**Calculated Poisson's ratio and longitudinal speed of sound: crystals of space group P2/m**

Calculations with PBE in Quantum ESPRESSO 7.5 gave Poisson's ratio and longitudinal speed of sound for 6 crystals of space group P2/m. The table collects the results. No calculation enters the mean atomic mass. It is fixed by the composition.

```
crystal    Poisson's ratio  longitudinal speed of sound (km/s)  mean atomic mass (u)
Al2CuAu              0.380                                 4.1                 78.62
NaLiSc2F8            0.364                                 5.3                 22.65
Al2CuAg              0.363                                 4.8                 56.34
Al2CuPt              0.334                                 4.9                 78.15
LaSc2AlN4            0.266                                 7.4                 38.98
YSc2AlN4             0.223                                 8.7                 32.73
```

The Poisson's ratio ranges from 0.223 for YSc2AlN4 to 0.380 for Al2CuAu. The table shows a tendency. As the Poisson's ratio grows, the longitudinal speed of sound mostly falls.

The tendency fails for NaLiSc2F8 and Al2CuAg. The Poisson's ratio is 0.364 for NaLiSc2F8 and 0.363 for Al2CuAg. The longitudinal speed of sound is 5.3 km/s for NaLiSc2F8 and 4.8 km/s for Al2CuAg, so that of NaLiSc2F8 is higher. Split the table by whether the crystals contain scandium. The 3 that do have a mean Poisson's ratio of 0.284. The others have a mean of 0.359.